## Crystals of space group I-4m2 that contain tellurium, with calculated volume per atom and density

The table listed the volume per atom and density of 13 crystals of space group I-4m2 that contain tellurium, calculated with r2SCAN in VASP 6.6.1. Mean atomic masses were taken from the composition given by each formula and were not part of the calculated results.

| crystal | mean atomic mass (u) | volume per atom (Å³) | density (g/cm³) |
|---|---|---|---|
| SnBi2Te4 | 149.58 | 35.431 | 7.011 |
| GaPbBiTe4 | 142.33 | 34.567 | 6.837 |
| Hg5Te4Se | 159.23 | 34.355 | 7.696 |
| Hg3Te2Se | 155.99 | 33.560 | 7.718 |
| In2AgAsTe2 | 111.27 | 32.085 | 5.759 |
| Cd3Te2S | 104.08 | 31.709 | 5.451 |
| Zn2Cd3Te4Se | 105.74 | 31.201 | 5.627 |
| ZnCd2Te2Se | 104.06 | 30.887 | 5.595 |
| In2GeTe4 | 116.10 | 30.630 | 6.294 |
| In2CuAsTe2 | 103.88 | 29.714 | 5.806 |
| Mg5TeSe4 | 56.50 | 27.565 | 3.404 |
| Zn5Te4Se | 91.63 | 27.331 | 5.567 |
| Sc2GeTe2Se2 | 82.24 | 26.205 | 5.211 |

Of the crystals listed, Hg3Te2Se had the highest density, 7.718 g/cm³, and Mg5TeSe4 had the lowest density, 3.404 g/cm³. Crystals with a higher density tended to have a higher mean atomic mass as well.

Compared with Cd3Te2S, In2CuAsTe2 had a higher density, 5.806 g/cm³ against 5.451 g/cm³, but a lower mean atomic mass, 103.88 u against 104.08 u, contrary to the tendency. Although its atoms were heavier, Cd3Te2S was less dense than In2CuAsTe2, because its volume per atom was larger: 31.709 Å³ against 29.714 Å³.

The calculations did not settle whether each of these crystals can be made. Some of them exist only on paper.